**A comparison of surface energy and mean nearest-neighbour distance across films that contain beryllium**

This table collects calculated surface energy and mean nearest-neighbour distance for 8 films that contain beryllium. The calculations were carried out in MACE with MACE-MPA-0.

| crystal | crystal structure | film | surface energy (J/m²) | mean nearest-neighbour distance (Å) |
|---|---|---|---|---|
| BeSiAs2(110) | I-42d | 15.1 Å | 0.8 | 2.283 |
| BeGeAs2(11-20) | R3m | 5.7 Å | 0.6 | 2.304 |
| MgBe3O4(010) | Cm | 4.3 Å | 1.1 | 1.606 |
| LiBeAs(100) | P4/nmm | 14.9 Å | 0.6 | 2.402 |
| BeO(101) | P4_2/mnm | 4.6 Å | 1.7 | 1.530 |
| ZnBe3O4(010) | Amm2 | 6.8 Å | 2.6 | 1.550 |
| Zn2BeSeS2(010) | Imm2 | 16.7 Å | 0.4 | 2.214 |
| CrBe2(10-10) | P6_3/mmc | 7.3 Å | 2.7 | 2.134 |

Broadly speaking, the mean nearest-neighbour distance falls as the surface energy rises, though there are some exceptions. One exception concerns CrBe2(10-10) and BeO(101). The surface energy is higher for CrBe2(10-10) (2.7 J/m²) than for BeO(101) (1.7 J/m²), while the mean nearest-neighbour distance of CrBe2(10-10), at 2.134 Å, is larger than that of BeO(101), at 1.530 Å. LiBeAs(100) comes out with the largest mean nearest-neighbour distance in the table, 2.402 Å, whilst BeO(101) has the smallest mean nearest-neighbour distance, 1.530 Å.